Volume per atom and effective electron mass, calculated with PBEsol in Quantum ESPRESSO, for 9 crystals of space group R3m that contain nitrogen. Values are below.

| crystal | volume per atom (Å³) | electron mass (mₑ) |
|---|---|---|
| Ca2AuN | 19.48 | 0.136 |
| Al3In2N5 | 12.37 | 0.165 |
| Al2GaInN4 | 11.88 | 0.183 |
| ScAlIn2N4 | 11.12 | 0.378 |
| Sc2AlIn2N5 | 11.15 | 0.399 |
| LiCNO | 10.71 | 0.690 |
| AgCNO | 14.63 | 0.706 |
| TlNO3 | 16.93 | 1.615 |
| CsNO3 | 20.51 | 2.477 |

Largest value of volume per atom is for CsNO3 (20.51 Å³). Smallest is for LiCNO (10.71 Å³). In this table, volume per atom does not track effective electron mass in any visible way.